This report covers 13 crystals that contain tellurium. Their transverse speed of sound and Young's modulus were obtained from PET-OMat-S calculations carried out in UPET 0.3.1 and are given in the following table.

```json
[
  {"crystal": "VCrTe3", "structure": "R-3", "transverse speed of sound (km/s)": 1.9, "Young's modulus (GPa)": 60.20},
  {"crystal": "MgMn3Te4", "structure": "P-43m", "transverse speed of sound (km/s)": 1.6, "Young's modulus (GPa)": 31.48},
  {"crystal": "MoTe2O9", "structure": "Cmmm", "transverse speed of sound (km/s)": 4.7, "Young's modulus (GPa)": 243.67},
  {"crystal": "Mg2Zn2Cd4Te5Se3", "structure": "Pm", "transverse speed of sound (km/s)": 1.8, "Young's modulus (GPa)": 40.78},
  {"crystal": "Fe2TeC", "structure": "Pmc2_1", "transverse speed of sound (km/s)": 2.6, "Young's modulus (GPa)": 138.57},
  {"crystal": "AlGa2In5Te8", "structure": "C2", "transverse speed of sound (km/s)": 1.5, "Young's modulus (GPa)": 30.16},
  {"crystal": "ZnCd3Te2Se2", "structure": "Cm", "transverse speed of sound (km/s)": 1.7, "Young's modulus (GPa)": 42.62},
  {"crystal": "Ni6SiTe2", "structure": "I4mm", "transverse speed of sound (km/s)": 2.3, "Young's modulus (GPa)": 116.00},
  {"crystal": "Pb8TeSe3S4", "structure": "Pm", "transverse speed of sound (km/s)": 1.7, "Young's modulus (GPa)": 59.68},
  {"crystal": "Co2NiTe4", "structure": "spinel", "transverse speed of sound (km/s)": 2.0, "Young's modulus (GPa)": 83.22},
  {"crystal": "Ge6SnTe6Se", "structure": "Cm", "transverse speed of sound (km/s)": 1.8, "Young's modulus (GPa)": 45.67},
  {"crystal": "CaY2TeSe3", "structure": "Pm", "transverse speed of sound (km/s)": 2.3, "Young's modulus (GPa)": 60.77},
  {"crystal": "Fe4TeS7", "structure": "R3", "transverse speed of sound (km/s)": 4.6, "Young's modulus (GPa)": 281.72}
]
```

A higher transverse speed of sound is, for the most part, accompanied by a higher Young's modulus. Mg2Zn2Cd4Te5Se3 and Pb8TeSe3S4 form an exception: the higher transverse speed of sound belongs to Mg2Zn2Cd4Te5Se3 (1.8 km/s, compared with 1.7 km/s), whereas its Young's modulus (40.78 GPa) is lower than that of Pb8TeSe3S4 (59.68 GPa).